# Table of mean nearest-neighbour distance and surface energy for films with (110) faces

The table lists the mean nearest-neighbour distance and surface energy of 15 films with (110) faces, as calculated with PBEsol in GPAW 26.7.0.

| crystal | crystal structure | film | mean nearest-neighbour distance (Å) | surface energy (J/m²) |
|---|---|---|---|---|
| CaB6(110) | Pm-3m | 5.8 Å | 1.84 | 3.040 |
| TiNbSi4(110) | F222 | 6.2 Å | 2.45 | 2.673 |
| TiCo(110) | CsCl type | 10.4 Å | 2.47 | 1.992 |
| TaNbC2(110) | P4/mmm | 4.4 Å | 2.13 | 1.949 |
| Cu(110) | fcc | 7.5 Å | 2.47 | 1.891 |
| MgAu(110) | CsCl type | 9.2 Å | 2.78 | 0.975 |
| Al4Cu(110) | Immm | 9.0 Å | 2.68 | 0.937 |
| GeO2(110) | rutile | 6.3 Å | 1.83 | 0.885 |
| In2Au(110) | antifluorite | 11.5 Å | 2.81 | 0.739 |
| BaS(110) | rock salt | 13.7 Å | 3.06 | 0.713 |
| InAs(110) | rock salt | 4.0 Å | 2.63 | 0.528 |
| LiGaSe2(110) | I-42d | 8.3 Å | 2.40 | 0.453 |
| NaI(110) | rock salt | 11.3 Å | 3.13 | 0.230 |
| KIn3(110) | Fm-3m | 10.7 Å | 3.15 | 0.194 |
| CsI(110) | CsCl type | 12.7 Å | 3.86 | 0.129 |

With 3.040 J/m², the surface energy of CaB6(110) is the highest in the table. That of CsI(110), 0.129 J/m², is the lowest. A general tendency is observed for the mean nearest-neighbour distance to fall as the surface energy rises. The tendency is not followed by MgAu(110) and LiGaSe2(110). Although the surface energy of MgAu(110) is higher (0.975 J/m² against 0.453 J/m²), its mean nearest-neighbour distance is larger than that of LiGaSe2(110) (2.78 Å against 2.40 Å). Averaged over the 3 crystals that contain indium, the surface energy is 0.487 J/m², compared with 1.322 J/m² for the rest of the table.